### Point defects in crystals that contain lithium: maximum shift of a host atom and density of states near the Fermi level

Using GPAW with r2SCAN, the maximum shift of a host atom and density of states near the Fermi level were calculated for 8 point defects in crystals that contain lithium, and the results are collected below.

```
crystal,crystal structure,defect,max. shift of a host atom (Å),DOS within 0.4 eV of the Fermi level (states/eV per atom)
Li,bcc,"Li interstitial, cell of 33 atoms",1.224,0.43
LiGa,Fd-3m,"Ga vacancy, cell of 31 atoms",0.606,0.15
LiZn2Ru,Heusler,"Zn vacancy, cell of 31 atoms",0.154,0.53
Li2CdGe,Heusler,"Cd-on-Li antisite, cell of 32 atoms",0.145,0.24
Li3In,I4/mmm,"In vacancy, cell of 31 atoms",0.093,0.36
Li3Ag,Fm-3m,"Ag-on-Li antisite (next to 8 Li), cell of 32 atoms",0.059,0.34
Li2AlAg,F-43m,"Ag-on-Li antisite (next to 4 Al and 4 Li), cell of 32 atoms",0.046,0.31
Li2AuGe,F-43m,"Li-on-Au antisite, cell of 32 atoms",0.037,0.25
```

The largest maximum shift of a host atom in the table belongs to the Li interstitial in Li (1.224 Å). The smallest belongs to the Li-on-Au antisite in Li2AuGe (0.037 Å). Within this set, the density of states near the Fermi level shows no consistent dependence on the maximum shift of a host atom.